8 crystals of space group C2/m listed. Their minimum optical phonon frequency, volume per atom, density and effective electron mass were calculated with PBE, run in VASP.

| crystal | min. optical phonon at Γ (cm⁻¹) | volume per atom (Å³) | density (g/cm³) | electron mass (mₑ) |
|---|---|---|---|---|
| Si3SnO8 | 165 | 9.069 | 5.050 | 0.349 |
| AlAuC2N4 | 105 | 12.290 | 5.135 | 0.733 |
| Sc4GaN5 | 111 | 11.229 | 4.726 | 0.310 |
| NaAuO2 | 101 | 14.165 | 7.384 | 0.680 |
| ZnGa4CdO8 | 70 | 11.342 | 6.114 | 0.183 |
| Mg5Zn2O7 | 127 | 9.759 | 4.428 | 0.295 |
| Ta2Zn2O7 | −66 | 14.008 | 6.516 | 1.201 |
| Sr2ScTaO6 | 61 | 13.451 | 6.137 | 0.680 |

Trend: higher density, larger volume per atom. It holds for most rows, not all. Si3SnO8 is an exception with respect to Sc4GaN5. Its density is higher (5.050 g/cm³ against 4.726 g/cm³), but its volume per atom is smaller (9.069 Å³ against 11.229 Å³). Density follows from two numbers. One is the mean atomic mass in u. The other is the volume per atom in Å³. Mass over volume, times 1.6605, gives g/cm³. Si3SnO8 and AlAuC2N4 have nearly the same density (5.050 g/cm³ and 5.135 g/cm³). Their volumes per atom differ clearly: 9.069 Å³ and 12.290 Å³. Negative values in the phonon table are imaginary frequencies. The structure is not stable in this form. These calculations do not show whether all of these crystals can be made. Some exist only on paper.